The table lists 11 films that contain oxygen with their mean nearest-neighbour distance, electron affinity, surface energy and minimum direct gap. All values were calculated with optB88-vdW in CP2K 2026.2.

| crystal | crystal structure | film | mean nearest-neighbour distance (Å) | electron affinity (eV) | surface energy (J/m²) | minimum direct gap (eV) |
|---|---|---|---|---|---|---|
| CdO(110) | zinc blende | 10.9 Å | 2.179 | 5.500 | 0.942 | 0.449 |
| ZrO2(100) | P4_2/nmc | 5.4 Å | 2.079 | 2.676 | 1.980 | 2.515 |
| HfSnO4(100) | Cmmm | 10.2 Å | 2.035 | 6.682 | 1.244 | 0.916 |
| LaCO(010) | C2/m | 5.9 Å | 1.965 | 1.705 | 1.099 | 2.911 |
| ZrTiO4(001) | P2_12_12 | 11.4 Å | 1.958 | 2.358 | 2.583 | 2.469 |
| LiNbO3(0001) | R-3 | 9.5 Å | 1.930 | 3.089 | 0.530 | 3.928 |
| Ta2O5(110) | Cmmm | 14.9 Å | 1.907 | 4.312 | 0.878 | 2.840 |
| Li2O(010) | Pnma | 9.3 Å | 1.905 | 1.548 | 1.020 | 2.359 |
| TiO2(100) | I4_1/amd | 7.6 Å | 1.866 | 5.201 | 0.814 | 2.756 |
| ZnWO4(001) | P2/c | 9.9 Å | 1.838 | 4.846 | 1.222 | 3.444 |
| GeO2(0001) | P3_221 | 7.6 Å | 1.774 | 5.860 | 1.198 | 2.663 |

The largest electron affinity belongs to HfSnO4(100), with 6.682 eV. The smallest electron affinity belongs to Li2O(010), with 1.548 eV. The electron affinity says little about the minimum direct gap here. The two do not follow each other in any clear way.